**Calculated minimum optical phonon frequency, elastic constant C11 and formation energy of crystals of three elements**

Calculations with revPBE+D3(BJ) in CP2K give the minimum optical phonon frequency, elastic constant C11 and formation energy listed below for 8 crystals of three elements.

```
crystal          structure  min. optical phonon at Γ (cm⁻¹)  C11 (GPa)  formation energy (eV/atom)
TlPbBr3   cubic perovskite                            -37.9       57.9                       -1.08
As2Te2S                R3m                             16.2       26.6                       -0.07
Cd5TeSe4             I-4m2                             20.4       69.8                       -0.46
GePbAs2                R3m                             31.0       44.6                        0.20
In2SbP                 R3m                             35.1       85.7                       -0.04
SiPbAs2                R3m                             36.1       54.5                        0.21
Al3As2P               P3m1                             66.5      151.4                       -0.44
Al2AsP                 R3m                             86.7      155.7                       -0.45
```

As a general tendency, the minimum optical phonon frequency is higher where the elastic constant C11 is higher. One exception concerns TlPbBr3 and GePbAs2. The elastic constant C11 is higher for TlPbBr3 (57.9 GPa) than for GePbAs2 (44.6 GPa), while the minimum optical phonon frequency of TlPbBr3, at -37.9 cm⁻¹, is lower than that of GePbAs2, at 31.0 cm⁻¹. The highest minimum optical phonon frequency in the table belongs to Al2AsP, at 86.7 cm⁻¹, and the lowest to TlPbBr3, at -37.9 cm⁻¹. Where the table gives a negative phonon frequency, the frequency is in fact imaginary. This means the structure cannot be regarded as stable in this form.